Table of effective electron mass, effective hole mass and minimum direct gap, crystals that contain magnesium

Calculation setup: PW91, code SIESTA 5.4.2. The table gives effective electron mass, effective hole mass and minimum direct gap for 13 crystals that contain magnesium. Mean atomic mass is fixed by composition and is listed for reference, not as a result.

| crystal | structure | mean atomic mass (u) | electron mass (mₑ) | hole mass (mₑ) | minimum direct gap (eV) |
|---|---|---|---|---|---|
| Mg2Zn2GeO5 | R3m | 33.2 | 0.273 | 4.07 | 1.18 |
| MgF2 | rutile | 20.8 | 0.523 | 3.21 | 6.60 |
| MgCl2 | rutile | 31.7 | 0.367 | 1.59 | 4.34 |
| Mg2Zn2CdO5 | R3m | 37.2 | 0.201 | 1.03 | 0.86 |
| MgO | wurtzite | 20.2 | 0.328 | 0.94 | 3.15 |
| Mg2HgSeS2 | Imm2 | 65.4 | 0.180 | 0.89 | 1.38 |
| MgO | rock salt | 20.2 | 0.330 | 0.86 | 4.28 |
| Mg3CdS4 | Amm2 | 39.2 | 0.245 | 0.80 | 2.49 |
| MgZn2O3 | P6_3mc | 33.8 | 0.224 | 0.70 | 1.49 |
| MgCd4SeS4 | R3m | 68.1 | 0.135 | 0.40 | 0.95 |
| Mg3Cd2TeS4 | R3m | 55.4 | 0.168 | 0.32 | 0.42 |
| Mg2AsI | P3m1 | 62.6 | 0.122 | 0.28 | 1.51 |
| MgCd4Te2Se3 | R3m | 96.6 | 0.071 | 0.21 | 0.36 |

Sorting by minimum direct gap roughly sorts by effective electron mass as well, with a larger minimum direct gap usually meaning a larger effective electron mass. Mg2AsI goes against this: its minimum direct gap is larger than that of Mg2Zn2CdO5 (1.51 eV against 0.86 eV), yet its effective electron mass is smaller (0.122 mₑ against 0.201 mₑ).